For 9 zinc-doped crystals that contain copper, the substitution energy and change in volume per atom were calculated with PBEsol using GPAW. The results are given below.

| crystal | crystal structure | defect | substitution energy (eV) | change in volume (%) |
|---|---|---|---|---|
| AlCuGeSe4 | I-4 | Zn-doped, cell of 35 atoms | 1.185 | -0.53 |
| GaCuS2 | I-42d | Zn-doped, cell of 32 atoms | 0.341 | -0.30 |
| GaCuSe2 | I-42d | Zn-doped, cell of 32 atoms | 0.226 | -0.38 |
| Al2Cu | CdI2 type | Zn-doped, cell of 27 atoms | 0.203 | -0.67 |
| Cu2O | Pn-3m | Zn-doped, cell of 24 atoms | 0.112 | -0.26 |
| Al9CuAg2 | P4/mmm | Zn-doped, cell of 48 atoms | -0.039 | -0.30 |
| TiAl4Cu | I4/mmm | Zn-doped, cell of 24 atoms | -0.157 | 0.83 |
| LiBeCuIr | F-43m | Zn-doped, cell of 32 atoms | -0.292 | 0.65 |
| AlCuTe2 | R-3m | Zn-doped, cell of 28 atoms | -0.449 | 1.04 |

At 1.185 eV, the substitution energy of Zn-doped AlCuGeSe4 is the highest in the set. That of Zn-doped AlCuTe2, -0.449 eV, is the lowest. Where the substitution energy is higher, the change in volume per atom is usually smaller. The tendency does not hold for Zn-doped GaCuS2 and Zn-doped Al2Cu. The substitution energy of Zn-doped GaCuS2 is higher, 0.341 eV against 0.203 eV, but its change in volume per atom, -0.30 %, is larger than that of Zn-doped Al2Cu, -0.67 %.